**A table of band gap, longitudinal speed of sound and volume per atom for crystals of four elements**

We calculated the band gap, longitudinal speed of sound and volume per atom of 11 crystals of four elements with optPBE-vdW, using VASP. The table shows the results.

```
crystal	band gap (eV)	longitudinal speed of sound (km/s)	volume per atom (Å³)
Zn2AlAuTe4 (I-42m)	0.512	3.457	30.6
Zn2AlAgTe4 (I-42m)	0.876	3.558	30.9
Sn4TeSeS6 (R3m)	0.216	3.775	26.2
TaNbBi2O8 (P2)	2.410	4.633	13.7
Zn3Be2Se4S (I-4m2)	1.823	4.933	20.6
ScIn2Cu3O6 (C2/m)	1.020	5.559	14.0
ZnAlPSe (R3m)	1.917	5.565	22.3
ZnAlSeN (R3m)	0.000	5.854	16.2
Mg2GeSnO6 (R3)	2.989	7.172	10.9
KLiTa2O6 (Fm-3m)	2.249	7.281	12.8
SiBPN4 (R3)	4.230	11.324	12.0
```

The longitudinal speed of sound and the volume per atom tend to move in opposite directions: a higher longitudinal speed of sound usually goes with a smaller volume per atom. An exception is ZnAlPSe, whose longitudinal speed of sound of 5.565 km/s is higher than that of TaNbBi2O8 (4.633 km/s), while its volume per atom, 22.3 Å³, is larger than that of TaNbBi2O8, 13.7 Å³. The 3 crystals that contain tellurium have a mean longitudinal speed of sound of 3.597 km/s, while the others have one of 6.540 km/s.